Calculations with PBE in SIESTA yielded the minimum direct gaps of 8 crystals of space group P3m1 that contain sulfur, which are listed below. All structures used here were relaxed beforehand with PBEsol. Unlike the other columns, the mean atomic mass is determined by the formula alone and is not a result of the calculations.

| crystal | mean atomic mass (u) | minimum direct gap (eV) |
|---|---|---|
| Mg6SeS5 | 32.09 | 3.01 |
| MgZn2CdS4 | 49.46 | 2.11 |
| Zn6Te2SeS3 | 68.55 | 0.62 |
| ZnCdSeS | 72.21 | 0.76 |
| LuCuS2 | 75.66 | 2.09 |
| Cd6SeS5 | 76.14 | 1.05 |
| Cd4HgS5 | 81.05 | 0.71 |
| Zn5CdTe5S | 92.45 | 0.48 |

As a rule, though not without exceptions, crystals whose mean atomic mass is higher have a smaller minimum direct gap. One departure from the trend involves Cd6SeS5 and Zn6Te2SeS3: Cd6SeS5 has the higher mean atomic mass of the two (76.14 u versus 68.55 u) but the larger minimum direct gap (1.05 eV versus 0.62 eV). The mean minimum direct gap is 1.02 eV for the 5 crystals that contain cadmium and 1.91 eV for the rest of the set.

It should be kept in mind that not all of these crystals are necessarily synthesisable. The calculations do not address this, and some of the structures are purely hypothetical.